## Calculated band gaps of crystals that contain arsenic

We calculated the band gaps of 9 crystals that contain arsenic with HSE06 in VASP. The results are collected in the table below. Before these calculations, the structures had been relaxed with PBEsol, which is a different method. Unlike the other columns, the mean atomic mass is fixed by the formula and needs no calculation.

\begin{tabular}{lrrr}
\hline
crystal & structure & band gap (eV) & mean atomic mass (u) \\
\hline
CaAuAs & half-Heusler & 0.0 & 104.0 \\
AlAs & NiAs type & 0.0 & 51.0 \\
AlGa3In2Sb3As3 & P1 & 0.5 & 88.0 \\
Sc2AsPO8 & I-4m2 & 6.2 & 27.0 \\
Al3GaAs3P & Pm & 2.0 & 50.8 \\
Ga3AlAs4 & R3m & 1.6 & 67.0 \\
Ga3InAs4 & P-43m & 1.0 & 78.0 \\
Ga2SbAs & P3m1 & 0.2 & 84.0 \\
In3SbAs2 & I-4m2 & 0.3 & 102.7 \\
\hline
\end{tabular}

The table shows a tendency for the mean atomic mass to decrease as the band gap increases. Some crystals do not fit this tendency. Compare AlGa3In2Sb3As3 and AlAs. AlGa3In2Sb3As3 has the larger band gap, 0.5 eV against 0.0 eV. Its mean atomic mass, however, is higher: 88.0 u against 51.0 u.